For 6 crystals of two elements, the effective electron mass, effective hole mass and minimum direct gap given here were computed with r2SCAN, using GPAW. Before these calculations, each structure was relaxed with rev-vdW-DF2. Mean atomic masses are listed for reference. They follow from the formulas rather than from the calculations.

```
crystal	electron mass (mₑ)	hole mass (mₑ)	mean atomic mass (u)	minimum direct gap (eV)
BN (R3m)	0.50	0.94	12.41	5.3
WS2 (P6_3/mmc)	0.53	0.65	82.65	1.9
WSe2 (P6_3/mmc)	0.48	0.84	113.93	1.6
GeS (Pnma)	0.27	0.50	52.34	1.4
SiC (P6_3/mmc)	0.20	0.56	20.05	1.2
SnSe (Cmcm)	0.20	0.10	98.84	0.5
```

There is a broad tendency for the minimum direct gap to follow the effective hole mass, so that a larger effective hole mass mostly comes with a larger minimum direct gap. Compare WSe2 with WS2. The former has the larger effective hole mass, 0.84 mₑ against 0.65 mₑ, but its minimum direct gap is smaller, 1.6 eV against 1.9 eV. Of the crystals in the table, BN has the largest effective hole mass, at 0.94 mₑ, and SnSe has the smallest, at 0.10 mₑ.